We consider 11 crystals that contain niobium. Their densities of states near the Fermi level were calculated at the r2SCAN+rVV10 level with VASP 6.6.1 and are listed in the table. The crystal structures had been relaxed with PBEsol before these calculations. Only the mean atomic mass is not a computed quantity here, as it is determined by the formula.

```
crystal             DOS within 0.2 eV of the Fermi level (states/eV per atom)  mean atomic mass (u)
Li4NbO4 (I4/m)                                                          0.029                  20.5
NbVN2 (P-6m2)                                                           0.127                  43.0
Ba2TiNbO6 (P4/mmm)                                                      0.205                  51.1
ZrNbCN (P4/mmm)                                                         0.346                  52.5
TiNb3N4 (Pm-3m)                                                         0.459                  47.8
HfTi2NbSi4 (Pmmm)                                                       0.508                  59.9
Ti3NbSi2C2 (Pmm2)                                                       0.590                  39.6
ZrNbN2 (P3m1)                                                           0.654                  53.0
Ta2NbRu3 (P4/mmm)                                                       0.691                 126.3
TaNb4C5 (P-6m2)                                                         0.747                  61.3
Nb2W2Mo3 (R3m)                                                          0.763                 120.2
```

As a rule, though not without exceptions, the crystals with the higher mean atomic masses also show the higher densities of states near the Fermi level. An example that departs from the trend is Ba2TiNbO6. Its mean atomic mass of 51.1 u lies above the 39.6 u of Ti3NbSi2C2, yet its density of states near the Fermi level is lower: 0.205 states/eV per atom against 0.590 states/eV per atom. The highest density of states near the Fermi level in the table belongs to Nb2W2Mo3 (0.763 states/eV per atom), and the lowest to Li4NbO4 (0.029 states/eV per atom). A similar mean atomic mass does not imply a similar density of states near the Fermi level, as ZrNbCN and ZrNbN2 show: 52.5 u and 53.0 u in mean atomic mass, but 0.346 states/eV per atom and 0.654 states/eV per atom in density of states near the Fermi level.